The values of density and mean nearest-neighbour distance in the table come from SevenNet-0+D3(BJ) calculations in SevenNet 0.13.0 on 11 crystals that contain oxygen.

```
crystal                    density (g/cm³)  mean nearest-neighbour distance (Å)
Ca12Bi2Sb3PO3 (Fmm2)                   4.3                                 2.62
La4P2O3 (P-6m2)                        5.7                                 2.55
SrZrO3 (cubic perovskite)              5.2                                 2.26
NaSr3BiO6 (R-3c)                       5.8                                 2.26
Ce2HfO6 (P-3m1)                        8.2                                 2.24
YSc3O6 (R3)                            4.2                                 2.10
La2YAlO6 (R-3)                         6.2                                 2.06
SrHfTa2O8 (Cm)                         7.5                                 1.98
Y2AlGaO6 (R3)                          5.7                                 1.98
LaCuO2 (R-3m)                          5.4                                 1.96
Li2Si2O5 (Ccc2)                        2.4                                 1.69
```

The mean nearest-neighbour distance reaches its maximum for Ca12Bi2Sb3PO3 (2.62 Å) and its minimum for Li2Si2O5 (1.69 Å). We find no clear link between the mean nearest-neighbour distance and the density in this set.